This table holds calculated values of the Debye temperature, mean nearest-neighbour distance and bulk modulus for 11 crystals of four elements. The calculations were done in SevenNet at the SevenNet-l3i5+D3(BJ) level.

| crystal | elastic Debye temperature (K) | mean nearest-neighbour distance (Å) | bulk modulus (GPa) |
|---|---|---|---|
| ZrNb2Si3O12 (P1) | 277.40 | 1.7009 | 37 |
| Si4GeSnN8 (Pm) | 620.33 | 1.7639 | 168 |
| NaLiAl2O4 (C2/m) | 837.75 | 1.9858 | 146 |
| Sc2GaInO6 (R3) | 534.11 | 2.0307 | 179 |
| LaY2AlO6 (R3) | 476.75 | 2.0400 | 149 |
| AuAsP2S7 (C2) | 199.94 | 2.0841 | 25 |
| LaTaPb2O6 (C2/m) | 270.23 | 2.1413 | 108 |
| Li2CdGeSe4 (I-42m) | 190.22 | 2.4404 | 39 |
| InCdAgSe3 (Cc) | 156.13 | 2.6019 | 49 |
| GaIn5SbAs5 (Cm) | 206.99 | 2.6047 | 52 |
| Ca8Bi3AsO2 (Amm2) | 205.04 | 2.6402 | 48 |

The mean nearest-neighbour distance ranges from 1.7009 Å for ZrNb2Si3O12 up to 2.6402 Å for Ca8Bi3AsO2. There is a general tendency for the mean nearest-neighbour distance to be smaller in crystals whose Debye temperature is higher. An exception appears with NaLiAl2O4 and ZrNb2Si3O12. The mean nearest-neighbour distance of NaLiAl2O4 is larger (1.9858 Å, against 1.7009 Å for ZrNb2Si3O12), even though NaLiAl2O4 has the higher Debye temperature (837.75 K, against 277.40 K).